### Table: density, mean nearest-neighbour distance, minimum optical phonon frequency and maximum zone-centre phonon frequency without LO shift for crystals of two elements

Here we have 17 crystals of two elements. For each one the table gives the density, mean nearest-neighbour distance, minimum optical phonon frequency and maximum zone-centre phonon frequency without LO shift. These are calculated values, from PET-OMAD-S runs in UPET.

```
crystal	density (g/cm³)	mean nearest-neighbour distance (Å)	min. optical phonon at Γ (cm⁻¹)	max. phonon at Γ, no LO shift (cm⁻¹)
Pb3Sb (Pm)	10.549	3.33	16	73.8
In2Pd (antifluorite)	8.679	2.75	127	150.7
CdAg3 (Cu3Au type)	10.457	2.90	106	163.0
Cd3Pd2 (P-3m1)	9.524	2.72	82	187.1
AgIr3 (P4/mmm)	19.338	2.68	96	213.5
TaSe4 (P4/mcc)	7.495	2.56	87	222.5
CuIr (Pmmn)	16.377	2.58	102	226.1
CaAl2 (I4/mmm)	2.389	2.92	169	254.4
Ag2F (CdI2 type)	9.063	2.45	81	262.9
Li3Pb (Fm-3m)	5.233	2.86	188	329.9
SrSi (Cmcm)	3.594	2.84	104	355.2
SrAl4 (I4/mmm)	2.986	2.78	65	361.1
Ge2C (I4_1/amd)	5.755	2.04	112	595.8
Mo6C5 (C2/m)	8.999	2.13	116	718.3
WO2 (P4_2/mnm)	10.882	1.97	143	736.3
ScB2 (P6/mmm)	3.750	2.04	414	767.4
Si3N4 (I-43d)	3.459	1.75	266	910.7
```

Which crystal has the largest mean nearest-neighbour distance? It is Pb3Sb, at 3.33 Å. The smallest belongs to Si3N4, at 1.75 Å. A rough rule holds in this set. A higher maximum zone-centre phonon frequency without LO shift tends to come with a smaller mean nearest-neighbour distance. Treat it as a tendency only. The trend does not hold for every pair. Compare CaAl2 with In2Pd. The maximum zone-centre phonon frequency without LO shift of CaAl2 is 254.4 cm⁻¹, that of In2Pd is 150.7 cm⁻¹. But the mean nearest-neighbour distance of CaAl2 is larger, at 2.92 Å against 2.75 Å.